The following table gives calculated maximum atomic spin moment and gap between filled and empty levels for 16 point defects in crystals that contain oxygen. The calculations used B3LYP as implemented in VASP. A relaxation with PBE preceded these calculations and supplied the crystal structures.

```
crystal     crystal structure                                      defect  max. spin moment of an atom (μB)  gap between filled and empty levels (eV)
CdSnO3                    R32                  Al-doped, cell of 30 atoms                               0.2                                      0.00
MgZnW2O8                   P2                  Ta-doped, cell of 24 atoms                               0.1                                      0.00
SiO2                   P3_121                                     16.7% B                               0.2                                      0.00
AlGaIn2O6               P-6m2                  Cd-doped, cell of 30 atoms                               0.1                                      0.00
Sn3PbO8                  Cmmm  Sn vacancy (site 2 of 2), cell of 23 atoms                               0.6                                      0.00
Mn3Cd2O8               P6_3mc  Cd vacancy (6-fold site), cell of 25 atoms                               2.9                                      0.35
TiO2                   C222_1                   F-doped, cell of 36 atoms                               0.2                                      0.74
Cs2O                     R-3m                Cs vacancy, cell of 35 atoms                               0.2                                      0.80
Ba2SrTi3O9               P3m1                  Bi-doped, cell of 30 atoms                               0.2                                      1.36
SnSiO4                   Cmmm                  Nb-doped, cell of 24 atoms                               0.8                                      2.03
ZrHfO4                  P-4m2                Zr vacancy, cell of 23 atoms                               0.7                                      2.17
Ti3MnO8                P6_3mc                   V-doped, cell of 24 atoms                               3.0                                      2.18
SiGeO4                   Cmmm                  Fe-doped, cell of 24 atoms                               1.8                                      2.24
LiAlO2               P4_12_12                                     12.5% N                               0.6                                      3.01
HfGeO4                 I4_1/a                   V-doped, cell of 24 atoms                               1.0                                      3.11
ScBiO3                    R3c                  Mn-doped, cell of 30 atoms                               3.7                                      3.43
```

On the whole, the gap between filled and empty levels increases with the maximum atomic spin moment, though the trend admits exceptions. The Cd vacancy in Mn3Cd2O8 has a larger maximum atomic spin moment than LiAlO2 with 12.5% N (2.9 μB against 0.6 μB), yet its gap between filled and empty levels is smaller, at 0.35 eV against 3.01 eV.